### Crystals that contain magnesium: effective electron mass, mean nearest-neighbour distance and band gap

I ran LDA calculations in GPAW for 7 crystals that contain magnesium, and the table gives the resulting effective electron mass, mean nearest-neighbour distance and band gap.

```
crystal,electron mass (mₑ),mean nearest-neighbour distance (Å),band gap (eV)
MgZn2Te3 (P3m1),0.1,2.6124,1.37
Mg6SbAs3 (Cm),0.2,2.6472,0.59
Mg2PCl (P-6m2),0.3,2.5573,1.07
Mg3HgSe4 (P-43m),0.1,2.5511,1.38
MgPbSe2 (P3m1),0.4,2.6270,0.77
Mg6Te2SeS3 (P3m1),0.2,2.4933,1.34
Mg3SbAs (C2/m),0.2,2.6847,0.40
```

The band gap ranges from 0.40 eV for Mg3SbAs to 1.38 eV for Mg3HgSe4. As a rule, though not without exceptions, a larger mean nearest-neighbour distance goes together with a smaller band gap in this table. One departure from the trend: MgZn2Te3 has a larger mean nearest-neighbour distance than Mg2PCl (2.6124 Å versus 2.5573 Å), while its band gap is larger (1.37 eV versus 1.07 eV).